## Calculated effective electron mass, effective hole mass and maximum zone-centre phonon frequency without LO shift across crystals of two elements

For 9 crystals of two elements, we calculate the effective electron mass, effective hole mass and maximum zone-centre phonon frequency without LO shift with MS2, running the calculations in GPAW 26.7.0, and collect the results in the table below.

```
crystal             electron mass (mₑ)  hole mass (mₑ)  max. phonon at Γ, no LO shift (cm⁻¹)
NaCl (rock salt)                 0.408            1.35                                174.50
SiC (wurtzite)                   0.357            0.69                                844.90
GaP (zinc blende)                0.329            0.23                                373.86
SiGe (zinc blende)               0.269            0.19                                428.64
TlCl (CsCl type)                 0.231            0.39                                 50.72
TlBr (CsCl type)                 0.203            0.35                                 36.40
ZnTe (zinc blende)               0.104            0.21                                182.03
GaAs (zinc blende)               0.047            0.11                                273.68
GaSb (zinc blende)               0.025            0.06                                227.10
```

The effective hole mass ranges from 0.06 mₑ for GaSb up to 1.35 mₑ for NaCl. Crystals with a larger effective electron mass mostly have a larger effective hole mass as well.

Compare GaP with TlCl. The effective electron mass is larger for GaP, 0.329 mₑ against 0.231 mₑ, and still the effective hole mass of GaP is smaller: 0.23 mₑ against 0.39 mₑ. The mean effective hole mass reaches 0.16 mₑ in the 5 crystals that have the zinc-blende structure and 0.70 mₑ in the remaining crystals. Swapping one element for its heavier neighbour in the same group lowers the effective hole mass each time: GaP 0.23 mₑ, GaAs 0.11 mₑ, GaSb 0.06 mₑ.